# Values of band gaps calculated for crystals of space group Pm that contain oxygen

The table lists the band gaps of 12 crystals of space group Pm that contain oxygen, calculated with r2SCAN in VASP. Geometries come from a separate, earlier relaxation with PBE. The mean atomic mass is independent of the calculations, being determined by the formula.

| crystal | mean atomic mass (u) | band gap (eV) |
|---|---|---|
| La2YAlO6 | 49 | 3.6 |
| Li6MoSiO8 | 18 | 3.0 |
| ScZn2Al2InO8 | 34 | 2.9 |
| Cd2SeSO8 | 39 | 2.8 |
| ZrTi2Pb3O9 | 64 | 2.5 |
| ZnCdSn2O4 | 60 | 0.9 |
| TaNbSb2O10 | 48 | 0.2 |
| ZrWSi2O8 | 38 | 0.0 |
| WSi2GeO8 | 37 | 0.0 |
| Ta2NbBiO10 | 59 | 0.0 |
| CuSnO2 | 54 | 0.0 |
| AlGa2InCu2O8 | 38 | 0.0 |

Ranked by band gap, the crystals show no orderly sequence in mean atomic mass.